Ionisation energy, band gap, surface energy and electron affinity for a set of films that contain copper

The following 7 films that contain copper are listed with their ionisation energy, band gap, surface energy and electron affinity, as calculated with PBE in the program Quantum ESPRESSO 7.5.

| crystal | crystal structure | film | ionisation energy (eV) | band gap (eV) | surface energy (J/m²) | electron affinity (eV) |
|---|---|---|---|---|---|---|
| CuTe2Br(010) | P2_1/c | 7.2 Å | 5.4 | 0.20 | 0.230 | 5.19 |
| GaCuO2(11-20) | P6_3/mmc | 4.5 Å | 4.8 | 0.58 | 0.934 | 4.21 |
| Cu3AuSO(11-20) | R3m | 9.8 Å | 5.2 | 0.80 | 0.406 | 4.37 |
| AlGaCu2O4(010) | C2/m | 7.4 Å | 4.7 | 0.83 | 1.064 | 3.85 |
| GaCuSe2(110) | I-42d | 8.0 Å | 5.1 | 0.98 | 0.322 | 4.15 |
| CuCl(110) | zinc blende | 5.7 Å | 5.4 | 1.54 | −0.078 | 3.84 |
| CuScO2(11-20) | P6_3/mmc | 6.5 Å | 4.5 | 2.26 | 0.908 | 2.20 |

As a rule, a larger electron affinity goes with a smaller band gap, though the pattern is not strict. One counterexample is Cu3AuSO(11-20), whose electron affinity of 4.37 eV is larger than that of GaCuO2(11-20) (4.21 eV), although its band gap, 0.80 eV, is larger than the 0.58 eV of GaCuO2(11-20). The electron affinity ranges from 2.20 eV for CuScO2(11-20) to 5.19 eV for CuTe2Br(010).